Calculated values: outward shift of the neighbours and maximum shift of a host atom of silicon vacancies

The table lists the calculated outward shift of the neighbours and maximum shift of a host atom of 12 silicon vacancies, obtained with PBE in GPAW 26.7.0.

| crystal | crystal structure | defect | mean outward shift of neighbours (Å) | max. shift of a host atom (Å) |
|---|---|---|---|---|
| Si2C | Imm2 | Si vacancy (next to 4 Si), cell of 29 atoms | −0.18 | 0.4 |
| SiGe3 | C2/m | Si vacancy (next to 4 Ge), cell of 31 atoms | −0.17 | 0.4 |
| Si | R-3 | Si vacancy (site 1 of 2), cell of 31 atoms | −0.38 | 1.1 |
| Si2Ge3Sn | P3m1 | Si vacancy (next to 1 Ge and 3 Si), cell of 23 atoms | −0.54 | 2.0 |
| SiAs2 | Pa-3 | Si vacancy, cell of 23 atoms | −0.11 | 0.1 |
| MoSiC2 | P3m1 | Si vacancy (site 1 of 2), cell of 31 atoms | 0.23 | 0.2 |
| CaSi2 | R-3m | Si vacancy (site 2 of 2), cell of 23 atoms | 0.06 | 0.1 |
| Ta2W2Si7Ge | Imm2 | Si vacancy (site 4 of 7), cell of 23 atoms | 0.00 | 0.1 |
| TaSiAs | P4/nmm | Si vacancy, cell of 23 atoms | −0.02 | 0.1 |
| Si2Ge | Cm | Si vacancy (site 2 of 8), cell of 35 atoms | −0.17 | 0.6 |
| Si13Ge3 | Cm | Si vacancy (site 2 of 13), cell of 31 atoms | −0.08 | 0.4 |
| Si9Ge | Cm | Si vacancy (site 7 of 9), cell of 29 atoms | −0.17 | 0.3 |

The crystals with a larger maximum shift of a host atom mostly have a smaller outward shift of the neighbours. The Si vacancy in MoSiC2 runs against this tendency: its maximum shift of a host atom is larger than that of the Si vacancy in SiAs2 (0.2 Å vs. 0.1 Å), but its outward shift of the neighbours is larger (0.23 Å vs. −0.11 Å). The Si vacancy in Si2Ge is a further exception: its maximum shift of a host atom is larger than that of the Si vacancy in Si2C (0.6 Å vs. 0.4 Å), yet its outward shift of the neighbours is larger than that of the Si vacancy in Si2C (−0.17 Å vs. −0.18 Å). In the table, the largest outward shift of the neighbours belongs to the Si vacancy in MoSiC2 (0.23 Å) and the smallest outward shift of the neighbours to the Si vacancy in Si2Ge3Sn (−0.54 Å).